**Calculated electron affinity, ionisation energy and band gap of films with (100) faces**

Table contents: electron affinity, ionisation energy and band gap of 11 films with (100) faces, from HSE06 calculations performed with VASP. Geometries were taken from a preceding PBE relaxation.

| crystal | crystal structure | film | electron affinity (eV) | ionisation energy (eV) | band gap (eV) |
|---|---|---|---|---|---|
| GaIn2Sb3(100) | I-4m2 | 6.9 Å | 4.2 | 4.9 | 0.776 |
| K2PdAs2(100) | Cmcm | 13.2 Å | 2.2 | 3.2 | 1.062 |
| SnPbSe2(100) | P4/nmm | 8.7 Å | 3.4 | 4.8 | 1.369 |
| Si3GeSn2(100) | Imm2 | 6.2 Å, H-capped | 3.4 | 5.0 | 1.590 |
| Li3PSe4(100) | I-42m | 14.9 Å | 3.8 | 6.0 | 2.208 |
| CsGaS2(100) | C2/c | 10.7 Å | 2.2 | 5.7 | 3.505 |
| GeO2(100) | rutile | 4.5 Å | 5.8 | 9.9 | 4.105 |
| TiSnO4(100) | I-4m2 | 7.8 Å | 4.1 | 8.2 | 4.159 |
| ZrTiO4(100) | – | 8 Å, O at the surface | 3.3 | 7.9 | 4.528 |
| SiGeO4(100) | P-42_1m | 8.7 Å | 5.0 | 9.7 | 4.684 |
| SiO2(100) | – | 8 Å, O at the surface | 2.0 | 9.4 | 7.377 |

The band gap ranges from 0.776 eV for GaIn2Sb3(100) to 7.377 eV for SiO2(100). In most cases the ionisation energy is higher where the band gap is larger. ZrTiO4(100) deviates from this trend: its band gap (4.528 eV) exceeds that of GeO2(100) (4.105 eV), yet its ionisation energy (7.9 eV) is lower than that of GeO2(100) (9.9 eV).